### Table of electronic permittivity and elastic constant C44 for crystals that contain selenium

Listed here are 13 crystals that contain selenium and their electronic permittivity and elastic constant C44, each value calculated by the unnamed code with PBE.

| crystal | structure | electronic relative permittivity | C44 (GPa) |
|---|---|---|---|
| Mg6Te2SeS3 | P31m | 4.76 | 14.16 |
| K2CdSiSe4 | I-4 | 5.00 | 10.83 |
| Mg3ZnSe4 | P-43m | 5.23 | 25.44 |
| BaSe | rock salt | 5.23 | 15.66 |
| Mg3Te2Se | P3m1 | 5.31 | 11.45 |
| Li2CdSiSe4 | I-4 | 5.45 | 21.08 |
| LuYSe2F2 | R-3m | 5.59 | 19.71 |
| MgZnSe2 | P3m1 | 5.89 | 16.26 |
| Mg2Zn4Se5S | P3m1 | 6.07 | 17.43 |
| Li2CdGeSe4 | I-42m | 6.33 | 16.43 |
| ZnAlGaSe4 | I-4 | 6.93 | 32.50 |
| ZnAlInSe4 | I-4 | 7.12 | 24.68 |
| Ga2CdSe4 | I-4 | 7.44 | 26.59 |

Of all entries, ZnAlGaSe4 has the highest elastic constant C44, 32.50 GPa, and K2CdSiSe4 the lowest elastic constant C44, 10.83 GPa. On the whole, electronic permittivity follows elastic constant C44: the higher the elastic constant C44, the higher the electronic permittivity, with exceptions. Compare Mg3ZnSe4 and Li2CdGeSe4. Mg3ZnSe4 has a higher elastic constant C44 (25.44 GPa vs 16.43 GPa), but its electronic permittivity is lower: 5.23 vs 6.33. Elastic constant C44 averages 23.26 GPa over the 5 crystals that contain zinc and 16.99 GPa over the remaining ones.

These calculations do not show whether all of these crystals can be made. Some exist only on paper.